Change in volume per atom, distance to the site's neighbours and maximum gap near the Fermi level of selenium-doped crystals

Here are the change in volume per atom, distance to the site's neighbours and maximum gap near the Fermi level for 17 selenium-doped crystals. All values were calculated with PBEsol, using VASP.

\begin{tabular}{lrrrrr}
\hline
crystal & crystal structure & defect & change in volume (\%) & mean distance to neighbours (Å) & max. gap near the Fermi level (eV) \\
\hline
Ga2InAsP2 & P3m1 & Se-doped, cell of 24 atoms & 2.382 & 2.631 & 0.337 \\
Sr3P4 & Fdd2 & Se-doped, cell of 28 atoms & 1.095 & 2.603 & 0.338 \\
Al2GaSb3 & Imm2 & Se-doped, cell of 30 atoms & -0.416 & 2.606 & 0.598 \\
Ba2In2O5 & Ima2 & Se-doped, cell of 36 atoms & 4.222 & 2.517 & 0.786 \\
Mg3TeC & Pm-3m & Se-doped, cell of 40 atoms & -0.952 & 3.109 & 0.810 \\
GaAlAs2 & P-4m2 & Se-doped, cell of 32 atoms & 0.860 & 2.552 & 0.830 \\
PbTiO3 & P4mm & Se-doped, cell of 30 atoms & 1.113 & 2.504 & 0.949 \\
MgZn2Te3 & P3m1 & Se-doped, cell of 24 atoms & -1.698 & 2.510 & 1.166 \\
Al5GaP6 & Pm & Se-doped, cell of 24 atoms & 0.473 & 2.518 & 1.236 \\
Sc4In3N7 & C2/m & Se-doped, cell of 28 atoms & 5.338 & 2.540 & 1.256 \\
Cs2S3 & Cmc2\_1 & Se-doped, cell of 30 atoms & 0.130 & 2.237 & 1.281 \\
AlGa2AsP2 & P3m1 & Se-doped, cell of 24 atoms & 0.918 & 2.527 & 1.289 \\
LiCu3I4 & P-43m & Se-doped, cell of 32 atoms & -1.673 & 2.340 & 1.610 \\
LiAgCl2 & R3m & Se-doped, cell of 28 atoms & 0.452 & 2.518 & 2.102 \\
LaBr3 & P6\_3/m & Se-doped, cell of 24 atoms & 0.212 & 3.043 & 2.202 \\
Li3NbS4 & P-43m & Se-doped, cell of 32 atoms & 0.569 & 2.575 & 2.718 \\
NaClO3 & P2\_1/m & Se-doped, cell of 30 atoms & 1.662 & 1.681 & 4.257 \\
\hline
\end{tabular}

The maximum gap near the Fermi level does not follow the change in volume per atom in any obvious pattern here. The change in volume per atom ranges from -1.698 % for Se-doped MgZn2Te3 to 5.338 % for Se-doped Sc4In3N7.